Calculated volumes per atom for 10 crystals that contain silicon follow. Method: PBEsol, program: GPAW. Mean atomic mass follows directly from composition and needs no calculation.

\begin{tabular}{lrr}
\hline
crystal & volume per atom (Å³) & mean atomic mass (u) \\
\hline
ZrSiO4 (P321) & 20.49 & 31 \\
Si3Ge4Pb (P-4m2) & 23.55 & 73 \\
Si7Sn (Cm) & 21.61 & 39 \\
Si7GeSn12 (Pm) & 28.58 & 85 \\
HfSi3N4 (P4/mmm) & 11.97 & 40 \\
TaSi2 (Fddd) & 14.43 & 79 \\
TiSiGe (P2/c) & 14.67 & 50 \\
Fe4Si3Ge (R3) & 11.14 & 48 \\
Ir3RuSi8 (Cmmm) & 15.21 & 75 \\
SrAlSiH (P3m1) & 18.47 & 36 \\
\hline
\end{tabular}

The table gives no clear connection between mean atomic mass and volume per atom.